VASP calculations with PBEsol gave the change in volume per atom, distance to the site's neighbours and density of states near the Fermi level of the 10 point defects in crystals that contain zirconium set out in the table.

| crystal | crystal structure | defect | change in volume (%) | mean distance to neighbours (Å) | DOS within 0.4 eV of the Fermi level (states/eV per atom) |
|---|---|---|---|---|---|
| Zr3NbC4 | R-3m | Ta-doped, cell of 32 atoms | −1.04 | 2.257 | 0.26 |
| Zr2HfTi2N5 | R3m | 20% S | 10.08 | 2.582 | 0.44 |
| Zr2HfN3 | P-3m1 | F-doped, cell of 24 atoms | 1.29 | 2.416 | 0.34 |
| ZrTi2C | P6_3/mmc | 25% P | 4.07 | 2.386 | 0.90 |
| Zr3Ti2Si3 | P6_3/mcm | Ag-doped, cell of 32 atoms | 0.46 | 2.762 | 0.61 |
| ZrTa4C5 | R-3m | 20% B | 1.67 | 2.269 | 0.30 |
| ZrNb3C4 | R-3m | 25% P | 10.41 | 2.610 | 0.41 |
| Zr5CN4 | R-3m | 20% Hf | −0.86 | 2.275 | 0.29 |
| ZrTa5C6 | P-3m1 | 4.17% B | 0.34 | 2.247 | 0.31 |
| ZrTiSi4 | F222 | Ta-doped, cell of 36 atoms | −1.19 | 2.701 | 0.34 |

For distance to the site's neighbours, the extremes are Ag-doped Zr3Ti2Si3 at 2.762 Å and ZrTa5C6 with 4.17% B at 2.247 Å, the former being the largest and the latter the smallest in the set. There is a general tendency in the table for a higher density of states near the Fermi level to go with a larger distance to the site's neighbours, although it does not hold for every pair. ZrTi2C with 25% P goes against this: its density of states near the Fermi level is higher than that of Ta-doped ZrTiSi4 (0.90 states/eV per atom against 0.34 states/eV per atom), yet its distance to the site's neighbours is smaller (2.386 Å against 2.701 Å). Mean distance to the site's neighbours: 2.341 Å for the 6 crystals that contain carbon, 2.615 Å for all the others.